Outward shift of the neighbours and density of states near the Fermi level for a set of point defects in crystals that contain gallium

The table below lists outward shift of the neighbours and density of states near the Fermi level for 9 point defects in crystals that contain gallium, all calculated at the r2SCAN level with VASP 6.6.1.

| crystal | crystal structure | defect | mean outward shift of neighbours (Å) | DOS within 0.4 eV of the Fermi level (states/eV per atom) |
|---|---|---|---|---|
| Al4Ga2As3N3 | P3m1 | As-on-N antisite (next to 4 Al), cell of 36 atoms | 0.4 | 0.061 |
| SrGa2H2 | P-3m1 | Sr vacancy, cell of 39 atoms | 0.1 | 0.131 |
| GaIn3Sb4 | R3m | In-on-Sb antisite (site 4 of 4), cell of 32 atoms | 0.0 | 0.160 |
| Ga6PN5 | P3m1 | Ga vacancy (site 6 of 6), cell of 35 atoms | 0.3 | 0.196 |
| Ga6Bi5Sb | Pmm2 | Ga vacancy (site 4 of 4), cell of 23 atoms | −0.3 | 0.339 |
| Mn2AlGaSn2 | P4mm | Sn-on-Ga antisite, cell of 24 atoms | 0.1 | 0.452 |
| Nb3Ga2 | P4/mbm | Nb vacancy (4-fold site), cell of 29 atoms | −0.1 | 0.485 |
| GaMo2C | P6_3/mmc | C vacancy, cell of 31 atoms | −0.1 | 0.494 |
| Ti3Be2Ga | P-3m1 | Be-on-Ti antisite (next to 6 Be, 2 Ga and 6 Ti), cell of 36 atoms | −0.1 | 0.577 |

Looking across the table, density of states near the Fermi level tends to fall as outward shift of the neighbours rises, although the trend is not strict. For the Nb vacancy in Nb3Ga2 and the Ga vacancy in Ga6Bi5Sb, things go the other way: the Nb vacancy in Nb3Ga2 leads in outward shift of the neighbours with −0.1 Å against −0.3 Å, but its density of states near the Fermi level is higher, at 0.485 states/eV per atom compared with 0.339 states/eV per atom.